# Crystals of space group P-31m: lattice parameter c, mean nearest-neighbour distance and effective hole mass

For 9 crystals of space group P-31m, the table gives the lattice parameter c, mean nearest-neighbour distance and effective hole mass as calculated with r2SCAN+D3(BJ) in VASP 6.6.1.

| crystal | c (Å) | mean nearest-neighbour distance (Å) | hole mass (mₑ) |
|---|---|---|---|
| AlSnTe3 | 7.326 | 2.77 | 0.531 |
| GeBiTe3 | 7.273 | 2.67 | 0.372 |
| InSiTe3 | 7.217 | 2.57 | 0.398 |
| ScSiTe3 | 7.156 | 2.56 | 0.302 |
| GeSn2Se6 | 6.217 | 2.61 | 0.405 |
| Zr2PtS6 | 5.962 | 2.46 | 1.064 |
| ZrPt2S6 | 5.937 | 2.42 | 0.725 |
| HfPt2S6 | 5.889 | 2.42 | 0.705 |
| Zr2HfS6 | 5.847 | 2.54 | 0.793 |

A larger mean nearest-neighbour distance generally goes with a larger lattice parameter c. An exception: Zr2HfS6, with a larger mean nearest-neighbour distance than ZrPt2S6 (2.54 Å against 2.42 Å), has a lattice parameter c of 5.847 Å, which is smaller than the 5.937 Å of ZrPt2S6. For the 4 crystals that contain tellurium, the lattice parameter c averages 7.243 Å, compared with 5.970 Å for all others. Highest value of lattice parameter c: AlSnTe3, 7.326 Å. Lowest value: Zr2HfS6, 5.847 Å.